Minimum direct gap and effective hole mass of crystals of space group Cm, calculated values

For 11 crystals of space group Cm, we calculated the minimum direct gap and effective hole mass with PBE, using SIESTA. The results are given below. The calculations start from structures previously relaxed with PBEsol. The mean atomic mass is not a calculated result but follows directly from the chemical formula.

| crystal | minimum direct gap (eV) | hole mass (mₑ) | mean atomic mass (u) |
|---|---|---|---|
| In7AsP6 | 0.645 | 0.12 | 76 |
| AlGa4As4P | 1.183 | 0.15 | 64 |
| GaAlAs2 | 1.045 | 0.17 | 62 |
| Al2SbAs | 0.695 | 0.22 | 63 |
| AlGa5P6 | 1.848 | 0.23 | 47 |
| Si5SnC6 | 1.237 | 0.54 | 28 |
| YSc2Al3N6 | 1.215 | 0.57 | 29 |
| ScInN2 | 1.472 | 0.68 | 47 |
| Y2AlGaP4 | 1.133 | 1.24 | 50 |
| Y2AlGaN4 | 1.471 | 3.04 | 41 |
| LaScTa2O8 | 3.728 | 4.13 | 56 |

Crystals with a larger minimum direct gap tend to have a larger effective hole mass as well. The trend does not hold for AlGa5P6 and Y2AlGaP4. Although the minimum direct gap of AlGa5P6 is larger (1.848 eV compared with 1.133 eV), its effective hole mass is smaller, at 0.23 mₑ against 1.24 mₑ. Values of the effective hole mass lie between 0.12 mₑ, for In7AsP6, and 4.13 mₑ, for LaScTa2O8.

Such calculations leave open whether each crystal can be prepared. Some of them exist only on paper.